Here you find 13 cadmium-doped crystals with their maximum atomic spin moment and maximum gap near the Fermi level, all calculated with LDA using CP2K. For the structures themselves I relied on a prior relaxation with r2SCAN.

```
crystal	crystal structure	defect	max. spin moment of an atom (μB)	max. gap near the Fermi level (eV)
ZrO2	P2_1/c	Cd-doped, cell of 24 atoms	0.46	3.378
Al2InN3	P3m1	Cd-doped, cell of 36 atoms	0.45	0.833
GaAl3N4	Pm	Cd-doped, cell of 32 atoms	0.44	2.958
Zn2GaNO2	Cmc2_1	Cd-doped, cell of 36 atoms	0.34	0.609
AlS	–	Cd-doped, sheet, cell of 36 atoms	0.27	1.496
TiAl2O5	Cmcm	Cd-doped, cell of 48 atoms	0.22	2.552
YGaO3	P6_3cm	Cd-doped, cell of 30 atoms	0.19	2.662
ScAl2GaN4	Pm	Cd-doped, cell of 32 atoms	0.18	2.820
MgGa2SiN4	I-42m	Cd-doped, cell of 40 atoms	0.16	2.478
AlGa2InO6	R3	Cd-doped, cell of 40 atoms	0.15	1.956
ZnAl2O4	spinel	Cd-doped, cell of 56 atoms	0.13	3.271
LaGaO3	R-3c	Cd-doped, cell of 30 atoms	0.12	3.022
InAgO2	R-3m	Cd-doped, cell of 28 atoms	0.08	0.274
```

Maximum atomic spin moment does not follow maximum gap near the Fermi level here in any way I can make out. No crystal in the table has a maximum gap near the Fermi level above that of Cd-doped ZrO2 (3.378 eV) or below that of Cd-doped InAgO2 (0.274 eV).